Formation energy and mean nearest-neighbour distance across crystals of three elements

We ran r2SCAN calculations in VASP 6.6.1 on 9 crystals of three elements, and what you see in the table are the resulting formation energy and mean nearest-neighbour distance. Keep in mind that the mean atomic mass comes from the formula, not from the calculations.

```
crystal,structure,formation energy (eV/atom),mean nearest-neighbour distance (Å),mean atomic mass (u)
NbW2C3,P3m1,0.29,2.011,83
CdPbP2,P-4m2,0.03,2.582,95
Al2SbAs,P-6m2,-0.10,2.702,63
PtSnTe4,P2/m,-0.15,2.803,137
GaIn2P3,P3m1,-0.38,2.455,65
Ga3In2As5,Imm2,-0.41,2.492,81
SnSiO4,P2,-2.24,1.713,35
Mg2Mn3O8,C2/m,-2.39,1.901,26
TiSiO4,I-4m2,-3.06,1.795,23
```

The formation energy spans from -3.06 eV/atom for TiSiO4 up to 0.29 eV/atom for NbW2C3. Now compare mean atomic mass with formation energy: crystals with a higher mean atomic mass mostly have a higher formation energy too. If you compare PtSnTe4 with NbW2C3, it goes against the trend. PtSnTe4 has the higher mean atomic mass (137 u against 83 u), and still its formation energy (-0.15 eV/atom) is lower than that of NbW2C3 (0.29 eV/atom). The 3 crystals that contain oxygen have a mean formation energy of -2.56 eV/atom, and the rest have one of -0.12 eV/atom.